Calculated formation energy and Poisson's ratio for crystals that contain lanthanum

The table lists 9 crystals that contain lanthanum. For each, it gives the formation energy and Poisson's ratio. All values were calculated with PBE in CP2K.

```
crystal     structure  formation energy (eV/atom)  Poisson's ratio
K2LaScTe4        C2/m                      -1.381           0.2433
LaSb        rock salt                      -1.284           0.2615
LaPd2Sn        P4/mmm                      -0.624           0.3928
K2LaAlTe4        C2/m                      -1.025           0.2613
LaNi2PbS6       Fm-3m                      -0.570           0.4286
LaPd3      Cu3Au type                      -0.760           0.3124
LaIn2Sn        P4/mmm                      -0.524           0.2937
LaN         rock salt                      -1.301           0.2575
LaPt2Sn        P4/mmm                      -0.660           0.3904
```

Among these crystals, LaNi2PbS6 has the highest Poisson's ratio. K2LaScTe4 has the lowest one. A higher Poisson's ratio mostly goes with a higher formation energy. The link is not strict. Not every pair fits. LaPd2Sn has the higher Poisson's ratio, 0.3928 compared with 0.2937 for LaIn2Sn. Its formation energy, -0.624 eV/atom, is lower than the -0.524 eV/atom of LaIn2Sn. Group the crystals by whether they contain tin. The 3 that do average 0.3590 in Poisson's ratio. The others average 0.2941.